**A table of maximum atomic spin moment and distance to the site's neighbours for point defects in crystals that contain cobalt**

The maximum atomic spin moment and distance to the site's neighbours in this table came from PBEsol calculations run in VASP, one for each of the 8 point defects in crystals that contain cobalt.

```
crystal     crystal structure    defect  max. spin moment of an atom (μB)  mean distance to neighbours (Å)
YCo5                   P6/mmm    10% Zn                               1.4                            2.431
Fe3Co2Pt               P4/mmm  12.5% Ru                               2.8                            2.548
TiCo2Sn               Heusler    25% Ni                               1.1                            2.601
CoCuPt                   P3m1  11.1% Ag                               1.8                            2.671
CoPt                     R-3m  6.25% Zn                               1.8                            2.694
FeCoNi                   I4mm  11.1% Zn                               2.5                            2.506
Fe4Co2NiPd               P4mm  12.5% Ru                               2.8                            2.585
Fe3Co                  P4/mmm    25% Mn                               2.4                            2.414
```

Between maximum atomic spin moment and distance to the site's neighbours we found no clear relation in this table.